For this table I ran GPAW with PBEsol on 9 crystals of space group Pmm2 and took their density of states near the Fermi level and maximum atomic spin moment from the output. The atomic positions and cells were taken from a prior PBE relaxation.

```
crystal,DOS within 0.2 eV of the Fermi level (states/eV per atom),max. spin moment of an atom (μB)
FeCo3,1.1,2.454
MnAuIr2,1.0,3.334
MnCo2Au,0.9,3.326
Al4Co2WMo,0.8,0.772
AlCo,0.8,1.234
KTiTeO,0.6,0.781
Fe3NiPdPt,0.6,2.897
FeCoNi2B4,0.5,1.133
TaFePb2O6,0.2,3.563
```

In this table, density of states near the Fermi level does not follow maximum atomic spin moment in any consistent direction. Of all the crystals here, TaFePb2O6 has the largest maximum atomic spin moment, 3.563 μB, and Al4Co2WMo the smallest maximum atomic spin moment, 0.772 μB.